**Elastic constant C12, density and volume per atom of elemental crystals**

Below are the elastic constant C12, density and volume per atom of 9 elemental crystals. The values are results of TPSS calculations carried out with VASP 6.6.1.

```
crystal,structure,C12 (GPa),density (g/cm³),volume per atom (Å³)
Al,fcc,67.8,2.8,16.13
Ge,Pm-3m,29.9,6.6,18.36
Sb,Pm-3m,15.1,6.8,29.62
Bi,Pm-3m,8.7,10.1,34.45
Pd,fcc,173.6,11.9,14.88
Rh,fcc,200.5,12.4,13.75
W,bcc,211.5,19.1,15.99
Pt,fcc,242.5,21.1,15.35
Ir,fcc,244.7,22.3,14.34
```

Crystals with a higher elastic constant C12 mostly also have a higher density. One exception is Al. Its elastic constant C12 is higher than that of Bi (67.8 GPa against 8.7 GPa), but its density, 2.8 g/cm³, is lower than that of Bi, 10.1 g/cm³. Ir has the highest elastic constant C12 (244.7 GPa) and Bi the lowest (8.7 GPa).